For this exercise we calculated the density, mean nearest-neighbour distance and density of states near the Fermi level of 19 crystals of space group Pm that contain silicon with PBEsol, using the unnamed code, and collected the results in the table. The column with the mean atomic mass comes straight from the formula, not from the calculations.

```
crystal,density (g/cm³),mean nearest-neighbour distance (Å),DOS within 0.2 eV of the Fermi level (states/eV per atom),mean atomic mass (u)
HfTi3Si4,6.0,2.49,0.288,54.3
Co2NiIrSi4,8.3,2.28,0.410,60.1
V3Ni4Si,7.6,2.39,1.147,52.0
PdPt3Si2Ge2,12.0,2.45,0.249,111.6
Ni3PtSi3Ge,8.5,2.32,0.313,66.0
Co2IrRuSi4,8.7,2.32,0.369,65.4
Ni3RuSi4,6.6,2.30,0.216,48.7
NiPdPt2Si4,9.9,2.37,0.278,83.5
VPdSiGe,7.4,2.47,0.566,64.5
ZrTi3Si3Ge,5.2,2.51,0.364,49.0
HfTiIr2Si4,10.3,2.42,0.548,90.4
Ta3IrSi4,11.8,2.50,0.367,105.9
Ti2PtIrSi4,8.7,2.39,0.449,74.4
Ni3PtSi2Ge2,9.0,2.33,0.309,71.6
NiPt3SiGe3,12.2,2.42,0.292,111.2
Ti3PtSi4,6.5,2.46,0.632,56.4
Co2PtIrSi4,9.9,2.32,0.287,77.2
Ti3VSi3Ge,5.2,2.55,0.627,43.9
Co3Mo3Si2GeSn,8.2,2.33,0.865,71.2
```

Compare the mean atomic mass with the density: where one is higher, the other is usually higher too. The tendency does not hold for HfTi3Si4 and Ni3RuSi4. The mean atomic mass of HfTi3Si4 is higher, 54.3 u against 48.7 u, but its density, 6.0 g/cm³, is lower than that of Ni3RuSi4, 6.6 g/cm³. Although HfTi3Si4 has the heavier atoms, it is less dense than Ni3RuSi4. This is entirely due to the volume per atom, which is 15.1 Å³ for HfTi3Si4 and 12.2 Å³ for Ni3RuSi4. Density is mean atomic mass over volume per atom, so the extra room more than offsets the extra mass. Among the crystals that contain titanium, 6 in number, the density averages 7.0 g/cm³. The other crystals average 9.2 g/cm³. These results do not establish that each crystal can be made. Some of the structures here exist only on paper.